Below are 8 point defects in crystals that contain yttrium. Their maximum atomic spin moment and gap between filled and empty levels were calculated with PBE0@PBE. The program was GPAW. Structure relaxation was done separately, with PBEsol.

| crystal | crystal structure | defect | max. spin moment of an atom (μB) | gap between filled and empty levels (eV) |
|---|---|---|---|---|
| LaYNb2O8 | C2 | Mo-doped, cell of 24 atoms | 0.7 | 2.402 |
| YTaO4 | P2/c | W-doped, cell of 24 atoms | 0.7 | 2.260 |
| LaYTa2O8 | P2 | W-doped, cell of 24 atoms | 0.7 | 2.291 |
| YCd2BiBr2O4 | Pm | 25% S | 0.3 | 1.405 |
| YAl2GaN4 | P-42m | Y vacancy, cell of 31 atoms | 0.2 | 1.840 |
| YAl2InN4 | P-42m | 6.25% C | 0.2 | 2.902 |
| Y2Si2O7 | C2/m | Sb-doped, cell of 33 atoms | 0.2 | 2.587 |
| LuYF6 | Fm-3m | F vacancy, cell of 31 atoms | 0.1 | 2.000 |

Sort the crystals by maximum atomic spin moment. The gap between filled and empty levels then follows no clear trend. The gap between filled and empty levels ranges from 1.405 eV for YCd2BiBr2O4 with 25% S to 2.902 eV for YAl2InN4 with 6.25% C.